Table of crystals of space group Pm-3n with volume per atom and density

Below are 11 crystals of space group Pm-3n. Their volume per atom and density were calculated with PBE. The program was the unnamed code. Unlike the other values, the mean atomic mass is fixed by the formula.

```
crystal  mean atomic mass (u)  volume per atom (Å³)  density (g/cm³)
B                          11                   6.1             2.92
BN                         12                   7.3             2.83
Ni                         59                  11.1             8.75
AlN                        20                  12.9             2.63
GaN                        42                  14.4             4.82
Os                        190                  14.7            21.43
ZnO                        41                  15.1             4.48
Pt                        195                  16.2            19.97
ZrMo3                      95                  17.5             9.00
As                         75                  19.6             6.34
Hf                        178                  22.6            13.12
```

Crystals with a higher density mostly have a higher mean atomic mass as well. Compare B with AlN. B has a density of 2.92 g/cm³, AlN one of 2.63 g/cm³. Still, B has a lower mean atomic mass, with 11 u against 20 u. AlN has the heavier atoms. Still, it is the less dense of the two. Its atoms take up more room, 12.9 Å³ per atom against 6.1 Å³ for B. Density is mean atomic mass over volume per atom, so this explains the result. Look at BN 2.83 g/cm³, AlN 2.63 g/cm³, GaN 4.82 g/cm³. Going down the group, the density neither rises nor falls throughout. Split the table into two groups. The 3 crystals that contain nitrogen have a mean density of 3.43 g/cm³. The rest have a mean of 10.75 g/cm³. Expect PBE to give slightly large volumes. The densities then turn out slightly too low.